# Log entry: distance to the site's neighbours and change in volume per atom of point defects in crystals that contain gallium

I calculated the distance to the site's neighbours and change in volume per atom of 18 point defects in crystals that contain gallium with MACE-MPA-0 in MACE 0.3.16, and the table below lists the results.

```
crystal,crystal structure,defect,mean distance to neighbours (Å),change in volume (%)
AlGa2N3,Imm2,25% Sn,2.12,7.210
Al2GaInSb4,P222,25% Cd,3.05,-0.412
LuGaO3,P3m1,"14.3% Zr, −3.6% biaxial strain in the (0001) plane",2.11,2.188
Ga2In6As7P,Pm,"Zn-doped, cell of 32 atoms",2.51,-0.063
AlGaInAs3,P3m1,"Hg-doped, cell of 24 atoms",2.66,2.115
Ga4GeSb2Se,I-42m,"S-doped, cell of 40 atoms",2.51,-1.497
Ga2In2As3P,R3m,"Si-doped, cell of 32 atoms",2.49,-0.347
Zr3Nb2Ga3,P6_3/mcm,"Cd-doped, cell of 32 atoms",2.96,1.207
AlGaCdS4,P2,"Bi-doped, cell of 28 atoms",2.75,2.436
Al2Ga2SbAs3,Fmm2,"Mg-doped, cell of 32 atoms",2.62,1.255
HfGa2Ag,P4/mmm,25% Pt,2.88,-1.492
AlGa2As3,I-4m2,"16.7% Ge, −1.2% biaxial strain in the (001) plane",2.47,1.046
Zn3GaInO6,R3m,"Cd-doped, cell of 44 atoms",2.31,0.556
GaN,wurtzite,"Au-doped, cell of 36 atoms",2.20,1.569
Li2AlGaO4,C222_1,12.5% Ti,1.84,0.701
Al2Ga3As5,R3m,20% Sn,2.67,3.979
Ga2AsP,R3m,7.14% Si,2.35,-0.810
LiGaSeS,Pmn2_1,25% As,2.49,-1.064
```

The change in volume per atom runs from -1.497 % for S-doped Ga4GeSb2Se up to 7.210 % for AlGa2N3 with 25% Sn. There is no clear trend linking the distance to the site's neighbours to the change in volume per atom across these rows.